Volume per atom, minimum direct gap and density in a set of crystals that contain caesium

This table covers volume per atom, minimum direct gap and density for 14 crystals that contain caesium. The numbers come from calculations. They were run in GPAW with MS2.

| crystal | structure | volume per atom (Å³) | minimum direct gap (eV) | density (g/cm³) |
|---|---|---|---|---|
| CsK2Bi | Heusler | 42.6 | 0.7 | 4.091 |
| CsK2Sb | Heusler | 40.2 | 1.6 | 3.438 |
| CsCu3S2 | P-3m1 | 27.2 | 1.6 | 3.947 |
| CsK2P | Heusler | 33.4 | 1.8 | 3.013 |
| CsAuSe | Cmcm | 36.7 | 2.2 | 6.159 |
| CsLi3S2 | P-3m1 | 32.7 | 3.3 | 1.845 |
| Cs2AlGaS4 | C2 | 31.5 | 3.8 | 3.237 |
| CsCl | P6_3/mmc | 52.6 | 5.1 | 2.659 |
| CsCl | zinc blende | 58.3 | 5.1 | 2.396 |
| CsBr | CsCl type | 40.6 | 5.2 | 4.354 |
| CsCl | rock salt | 42.8 | 5.6 | 3.266 |
| CsKCl2 | R-3m | 36.6 | 5.6 | 2.758 |
| CsCaF3 | cubic perovskite | 18.7 | 7.6 | 4.093 |
| Cs2SiF6 | Fm-3m | 19.6 | 7.7 | 3.843 |

Among these crystals, CsCl (zinc blende) has the largest volume per atom. CsCaF3 has the smallest one. In this set, the density does not follow the volume per atom in any clear way. Density is the mean atomic mass divided by the volume per atom. With mass in u and volume in Å³, multiply by 1.6605 to get g/cm³. CsAuSe and CsKCl2 are close in volume per atom, with 36.7 Å³ and 36.6 Å³. They differ clearly in density. The values are 6.159 g/cm³ and 2.758 g/cm³.